Results for crystals that contain fluorine: densities

For 10 crystals that contain fluorine I calculated the densities with PBEsol, using VASP, and the following table sets out the results. One column differs from the others: the mean atomic mass is given by the formula, not by the calculations.

| crystal | structure | density (g/cm³) | mean atomic mass (u) |
|---|---|---|---|
| KF | CsCl type | 3.02 | 29 |
| RbCdCO3F | P-6m2 | 4.52 | 40 |
| TaF3 | ReO3 type | 5.83 | 59 |
| LuAsF6 | R-3 | 6.93 | 45 |
| RbK2YF6 | I4mm | 2.75 | 37 |
| RbK2YF6 | Fm-3m | 2.85 | 37 |
| SnF4 | I4/mmm | 4.81 | 39 |
| PbF2 | Pnma | 8.63 | 82 |
| Cs3GaF6 | Fm-3m | 4.74 | 58 |
| SrLaF5 | P4/mmm | 5.64 | 46 |

If I compare two crystals from the table, the one with the higher mean atomic mass more often than not has the higher density. I would point to Cs3GaF6 and LuAsF6 as a case that goes against this. Although Cs3GaF6 has the higher mean atomic mass (58 u, compared with 45 u), its density (4.74 g/cm³) is lower than that of LuAsF6 (6.93 g/cm³). Although the atoms of Cs3GaF6 are heavier, it is less dense than LuAsF6. The reason is that they take up more room, 20.42 Å³ per atom against 10.90 Å³. Of the crystals in the table, PbF2 has the highest density (8.63 g/cm³) and RbK2YF6 (I4mm) the lowest (2.75 g/cm³). The 3 crystals that contain potassium have a mean density of 2.87 g/cm³, the others one of 5.87 g/cm³.